### Computed densities of states near the Fermi level of crystals that contain cobalt

For 16 crystals that contain cobalt, I calculated the densities of states near the Fermi level with revTPSS, using VASP. The values are collected below. The crystal structures had been relaxed with PBE before these calculations. For clarity, the mean atomic mass is derived from the formula and is not a calculated result.

| crystal | structure | mean atomic mass (u) | DOS within 0.2 eV of the Fermi level (states/eV per atom) |
|---|---|---|---|
| Co2Ni2PdPt3 | Pmm2 | 115.9 | 1.106 |
| Mn2Co3Pt3 | P-4m2 | 109.0 | 1.210 |
| Co3W3Si2Ge | P-62m | 95.2 | 0.970 |
| Co3Ni4Ag | P2/m | 64.9 | 1.206 |
| LaAl2Co | Cmmm | 63.0 | 0.959 |
| Co3Cu5 | P2/m | 61.8 | 0.667 |
| ZrCoP | P-62m | 60.4 | 0.633 |
| GaFe2Co | P4/mmm | 60.1 | 0.657 |
| Cd2CoTeO6 | Fm-3m | 50.7 | 0.552 |
| Ti3Co3Si2Ge | P-62m | 49.9 | 0.755 |
| Fe2CoSi | P4/mmm | 49.7 | 0.741 |
| CoNiSi2 | Pmn2_1 | 43.4 | 0.344 |
| Al2CoNi | P4/mmm | 42.9 | 0.406 |
| VCoNiSi6 | I4mm | 37.5 | 0.314 |
| FeCoNi2B4 | Pm | 34.4 | 0.426 |
| Fe3CoB4 | Pm | 33.7 | 0.645 |

There is a general tendency for the density of states near the Fermi level to be higher in crystals whose mean atomic mass is higher, with some departures. An exception is ZrCoP: its mean atomic mass (60.4 u) is higher than that of Fe2CoSi (49.7 u), yet its density of states near the Fermi level (0.633 states/eV per atom) is lower than that of Fe2CoSi (0.741 states/eV per atom). VCoNiSi6 shows the lowest density of states near the Fermi level (0.314 states/eV per atom), and Mn2Co3Pt3 the highest (1.210 states/eV per atom).